For this report I calculated the formation energy and maximum atomic spin moment of 11 crystals of two elements with PBEsol, using VASP, and the results are collected in the table.

```
crystal    structure  formation energy (eV/atom)  max. spin moment of an atom (μB)
Li2Ce    cubic Laves                        0.31                               1.2
CrCl2           Pnn2                       -0.92                               3.5
MnMo            R-3m                        0.36                               0.7
Co3C            Pnma                        0.04                               1.0
Mn3W           Fm-3m                        0.06                               2.5
Co2As         P4/nmm                       -0.18                               0.5
ZrNi5          F-43m                       -0.34                               0.2
YFe2     cubic Laves                       -0.08                               1.7
TiTe     zinc blende                       -0.07                               1.6
FePd            P3m1                        0.05                               2.8
CeZn5         P6/mmm                       -0.23                               0.6
```

I could not find any clear relation between the maximum atomic spin moment and the formation energy in this table. At the top of the range for formation energy is MnMo with 0.36 eV/atom, and at the bottom is CrCl2 with -0.92 eV/atom.